The following table reports calculated densities of states near the Fermi level for 16 crystals of two elements, obtained with optB86b-vdW in VASP 6.6.1. The geometries underlying these results were relaxed with PBE in a preceding step. The mean atomic mass is included for reference and is fixed by the formula, independent of the calculations.

| crystal | structure | DOS within 0.2 eV of the Fermi level (states/eV per atom) | mean atomic mass (u) |
|---|---|---|---|
| IrW | Pmma | 0.630 | 188 |
| Ti7Nb2 | P-6m2 | 1.316 | 58 |
| AlGa | R-3m | 0.411 | 48 |
| SnP | I4mm | 0.262 | 75 |
| TiSi2 | Fddd | 0.374 | 35 |
| In3Pd2 | P-3m1 | 0.326 | 111 |
| TiSe | Pnma | 0.585 | 63 |
| FeS | Pnma | 0.724 | 44 |
| AlAg | P3m1 | 0.288 | 67 |
| Cu2Te | antifluorite | 0.050 | 85 |
| Hf7Nb2 | P-6m2 | 1.016 | 159 |
| CdAs | NiAs type | 0.577 | 94 |
| AlPt | P3m1 | 0.388 | 111 |
| Zr7Nb2 | P-6m2 | 1.205 | 92 |
| Ta3Al5 | Pmmm | 0.506 | 85 |
| La3Y | P6_3/mmc | 1.825 | 126 |

We find no evident connection between the density of states near the Fermi level and the mean atomic mass for this set of crystals. Of all entries, the density of states near the Fermi level is highest for La3Y, at 1.825 states/eV per atom, and lowest for Cu2Te, at 0.050 states/eV per atom. The 3 crystals that contain niobium have a mean density of states near the Fermi level of 1.179 states/eV per atom, compared with 0.534 states/eV per atom for the remaining crystals.